Results of a calculation of birefringence, electronic permittivity and volume per atom for crystals that contain magnesium

The table below lists the birefringence, electronic permittivity and volume per atom of 9 crystals that contain magnesium, all of which were calculated with PBEsol in VASP.

```
crystal	birefringence, extraordinary less ordinary index	electronic relative permittivity	volume per atom (Å³)
Mg3SeS2 (P-6m2)	0.086	6.047	18.6
MgAlGaSe4 (I-4)	0.060	6.220	25.0
Mg2Zn3CdS6 (P31m)	0.005	5.369	21.2
Mg3CdO4 (P-43m)	0.000	3.653	12.9
Mg2ZrTiO6 (P4mm)	-0.030	4.013	13.1
KLiMgTe2 (I-4m2)	-0.042	5.147	30.1
Lu2MgHfO6 (R3)	-0.056	4.189	12.3
CaMgAlAgS4 (I-4)	-0.098	4.930	23.3
MgCO3 (R-3c)	-0.191	2.782	9.3
```

A general tendency emerges from the data, in that a higher electronic permittivity is usually found in crystals with a larger volume per atom. Not all crystals follow the trend, as KLiMgTe2 and Mg3SeS2 show. The volume per atom is larger for KLiMgTe2 (30.1 Å³ versus 18.6 Å³), but the electronic permittivity of KLiMgTe2, 5.147, is lower than that of Mg3SeS2, 6.047.